Films with (110) faces compared by ionisation energy, surface energy, minimum direct gap and electron affinity

With AM05 in SIESTA, we calculate the ionisation energy, surface energy, minimum direct gap and electron affinity of 6 films with (110) faces and list them below.

```
crystal,crystal structure,film,ionisation energy (eV),surface energy (J/m²),minimum direct gap (eV),electron affinity (eV)
InN(110),zinc blende,8.9 Å,5.16,1.360,0.59,4.6
MgF2(110),rutile,13.1 Å,8.57,0.669,5.80,2.8
HfO2(110),I4_1/amd,7.1 Å,5.77,1.805,3.53,2.2
NaBr(110),rock salt,10.5 Å,5.66,0.272,3.84,1.8
RbNaHI(110),P4mm,9.2 Å,4.15,0.093,3.59,0.8
Li2ClF(110),P4/mmm,11.8 Å,7.22,-0.061,6.84,0.5
```

On the whole, the crystals with the higher surface energy have the smaller minimum direct gap. The tendency fails for MgF2(110) against RbNaHI(110): the surface energy of MgF2(110) is higher (0.669 J/m² versus 0.093 J/m²), and still its minimum direct gap is larger (5.80 eV versus 3.59 eV).